The table below gives the transverse speed of sound, longitudinal speed of sound, Fermi velocity and Poisson's ratio of 9 crystals of the Cu3Au type. All values were obtained from LDA calculations carried out in GPAW.

| crystal | transverse speed of sound (km/s) | longitudinal speed of sound (km/s) | mean Fermi velocity (×10⁵ m/s) | Poisson's ratio |
|---|---|---|---|---|
| InPt3 | 2.029 | 4.30 | 4.03 | 0.357 |
| Mg3Ni | 3.190 | 5.80 | 7.65 | 0.283 |
| Ag3Au | 1.687 | 3.90 | 10.78 | 0.385 |
| Ni3Sn | 3.063 | 5.75 | 1.60 | 0.302 |
| CdAu3 | 1.210 | 3.41 | 11.77 | 0.428 |
| TaHg3 | 1.734 | 3.53 | 6.43 | 0.341 |
| CuAu3 | 1.493 | 3.73 | 8.19 | 0.405 |
| Pd3Pb | 2.070 | 4.32 | 2.25 | 0.351 |
| TaRh3 | 3.497 | 6.13 | 5.46 | 0.258 |

The Fermi velocity broadly decreases as the transverse speed of sound increases across the table. Mg3Ni and InPt3 depart from this pattern: with 3.190 km/s against 2.029 km/s, Mg3Ni has the higher transverse speed of sound, yet its Fermi velocity of 7.65 ×10⁵ m/s is higher than the 4.03 ×10⁵ m/s found for InPt3. Separating the table into the 3 crystals that contain gold and the others gives mean Fermi velocities of 10.25 ×10⁵ m/s and 4.57 ×10⁵ m/s respectively. Values of the Fermi velocity range from 1.60 ×10⁵ m/s for Ni3Sn to 11.77 ×10⁵ m/s for CdAu3.